### Calculated Fermi velocity and volume per atom for crystals of space group I4/mmm that contain cadmium

For 6 crystals of space group I4/mmm that contain cadmium, the Fermi velocity and volume per atom were calculated with PBE using VASP 6.6.1, and the table gives the results. Unlike the other columns, the mean atomic mass follows directly from the formula.

| crystal | mean atomic mass (u) | mean Fermi velocity (×10⁵ m/s) | volume per atom (Å³) |
|---|---|---|---|
| ZrCd2 | 105.3 | 5.362 | 21.7 |
| CdHg2 | 171.2 | 10.747 | 26.1 |
| AlCd2 | 83.9 | 12.452 | 21.1 |
| ZnCd2 | 96.7 | 12.903 | 20.5 |
| Zn3Cd | 77.1 | 13.382 | 17.3 |
| Al2Cd | 55.5 | 13.478 | 19.0 |

Crystals with a higher Fermi velocity mostly have a smaller volume per atom. Compare CdHg2 with ZrCd2: the Fermi velocity is 10.747 ×10⁵ m/s against 5.362 ×10⁵ m/s, while the volume per atom is 26.1 Å³ against 21.7 Å³, so CdHg2 has the larger volume per atom despite the higher Fermi velocity. Of all entries, CdHg2 reaches the largest volume per atom (26.1 Å³) and Zn3Cd the smallest (17.3 Å³).

Measured volumes are usually slightly smaller than those from PBE, so its densities run slightly low.